In this table you will find 9 crystals that contain oxygen. I computed their band gaps with optB86b-vdW+U, running VASP. The geometries used here come from an earlier relaxation with r2SCAN, which is a different method. I have included the mean atomic mass, but it was not calculated in the same sense as the other columns. It comes from the formula alone.

```
crystal  structure  mean atomic mass (u)  band gap (eV)
Mg2ZnO3      P-3m1                    27           2.66
Mg2ZnO3   P6_3/mmc                    27           2.60
TiMnO3         R3c                    30           2.46
Mg2ZnO3      P-6m2                    27           2.40
TiWO5           Pm                    45           1.38
TaNbO5        Cmcm                    51           1.33
TaVO5         Cmcm                    45           1.30
TaSbO5        Cmcm                    55           1.22
TiWO4        I-4m2                    49           0.00
```

If we sort the table by band gap, TiWO4 comes at one end with 0.00 eV and Mg2ZnO3 (P-3m1) at the other with 2.66 eV. As a rough rule, the higher the mean atomic mass, the smaller the band gap, with some exceptions.

I would point to TiMnO3 and Mg2ZnO3 (P-6m2) as a case that goes against this. Although TiMnO3 has the higher mean atomic mass (30 u, compared with 27 u), its band gap (2.46 eV) is larger than that of Mg2ZnO3 (P-6m2) (2.40 eV). The mean band gap is 2.55 eV for the 3 crystals that contain zinc and 1.28 eV for all others.